# Computed distance to the site's neighbours, change in volume per atom and maximum gap near the Fermi level of point defects in crystals that contain selenium

The table holds calculated distance to the site's neighbours, change in volume per atom and maximum gap near the Fermi level. It covers 11 point defects in crystals that contain selenium. The method is PBE+D3(BJ), and the program is VASP.

\begin{tabular}{lrrrrr}
\hline
crystal & crystal structure & defect & mean distance to neighbours (Å) & change in volume (\%) & max. gap near the Fermi level (eV) \\
\hline
WSe2 & P6\_3/mmc & 25\% Ta, +0.8\% biaxial strain in the (0001) plane & 2.57 & -0.07 & 0.24 \\
SnSeS & P3m1 & Br-doped, +0.75\% biaxial strain in the (0001) plane, cell of 27 atoms & 2.90 & 2.09 & 0.79 \\
Mo2TeSe3 & P3m1 & 5.56\% Cl & 2.48 & -0.65 & 0.49 \\
Sb2TeSe2 & R-3m & 7.14\% Mg & 2.88 & -1.09 & 0.40 \\
In2SeS & R3m & Cl-doped, cell of 28 atoms & 2.71 & -0.58 & 0.51 \\
Sb2Se3 & Pnma & Ti-doped, cell of 40 atoms & 2.55 & -0.04 & 0.60 \\
ZrHfSeS3 & Pm & P-doped, cell of 24 atoms & 2.56 & -1.22 & 0.39 \\
Sn2SeS3 & P3m1 & Ga-doped, cell of 36 atoms & 2.50 & -2.93 & 0.44 \\
SiSe2 & Ibam & 6.25\% Cl & 2.34 & -1.36 & 1.18 \\
MoSeS & P-6m2 & 12.5\% P & 2.43 & -1.19 & 0.43 \\
WTeSe & P6\_3mc & Sb-doped, cell of 24 atoms & 2.72 & 0.46 & 0.45 \\
\hline
\end{tabular}

The change in volume per atom ranges from -2.93 % for Ga-doped Sn2SeS3 to 2.09 % for Br-doped SnSeS. The changes in volume per atom mostly follow the distances to the site's neighbours. A crystal with a larger distance to the site's neighbours usually has a larger change in volume per atom. Sb2TeSe2 with 7.14% Mg and Ti-doped Sb2Se3 run against this tendency. The distance to the site's neighbours of Sb2TeSe2 with 7.14% Mg is larger, at 2.88 Å against 2.55 Å. Yet its change in volume per atom is smaller, at -1.09 % against -0.04 %.